Calculated density, volume per atom, effective hole mass and minimum direct gap of crystals of space group Cmmm

Below you will find 6 crystals of space group Cmmm. Their density, volume per atom, effective hole mass and minimum direct gap were computed with PW91 in SIESTA.

<table>
<tr><th>crystal</th><th>density (g/cm³)</th><th>volume per atom (Å³)</th><th>hole mass (mₑ)</th><th>minimum direct gap (eV)</th></tr>
<tr><td>VGaO4</td><td>5.0</td><td>10.3</td><td>1.88</td><td>0.41</td></tr>
<tr><td>ZrGeO4</td><td>5.4</td><td>11.6</td><td>1.71</td><td>1.03</td></tr>
<tr><td>SiSn3O8</td><td>6.1</td><td>11.6</td><td>1.68</td><td>0.42</td></tr>
<tr><td>ZrTiO4</td><td>4.7</td><td>11.8</td><td>1.98</td><td>2.16</td></tr>
<tr><td>ZrHfO4</td><td>7.2</td><td>12.9</td><td>2.04</td><td>3.48</td></tr>
<tr><td>Y3NbO7</td><td>5.2</td><td>13.7</td><td>1.52</td><td>2.67</td></tr>
</table>

The minimum direct gap ranges from 0.41 eV for VGaO4 up to 3.48 eV for ZrHfO4. On the whole, a larger minimum direct gap goes with a larger volume per atom in this table. Expect some exceptions. An example that breaks the pattern: ZrHfO4 (minimum direct gap 3.48 eV, volume per atom 12.9 Å³) and Y3NbO7 (minimum direct gap 2.67 eV, volume per atom 13.7 Å³). Although the minimum direct gap of ZrHfO4 is larger, its volume per atom is smaller.